### Comparing net spin moment per atom, lattice parameter a and density of states near the Fermi level in crystals of space group R32

What the table holds is the net spin moment per atom, lattice parameter a and density of states near the Fermi level of 8 crystals of space group R32, and every value comes from a PBEsol calculation run in Quantum ESPRESSO.

| crystal | net moment per atom (μB) | a (Å) | DOS within 0.2 eV of the Fermi level (states/eV per atom) |
|---|---|---|---|
| VAlSe3 | 0.4 | 6.365 | 0.55 |
| VAlS3 | 0.4 | 6.009 | 0.52 |
| CaZrRu2O6 | 0.2 | 5.608 | 0.55 |
| BaTi3O6 | 0.2 | 5.430 | 0.56 |
| SrTi3O6 | 0.2 | 5.374 | 0.52 |
| SrZrFe2O6 | 0.6 | 5.362 | 0.42 |
| SrTiFe2O6 | 0.6 | 5.256 | 0.49 |
| VAlO3 | 0.4 | 4.919 | 0.50 |

Broadly, crystals with a larger net spin moment per atom have a lower density of states near the Fermi level, though not every pair follows this. Take VAlSe3 and SrTi3O6, though. The net spin moment per atom of VAlSe3 is larger, 0.4 μB to 0.2 μB, but its density of states near the Fermi level, at 0.55 states/eV per atom, is higher than the 0.52 states/eV per atom of SrTi3O6. Calculations like these do not tell us whether every one of these crystals can actually be made, and some exist only on paper.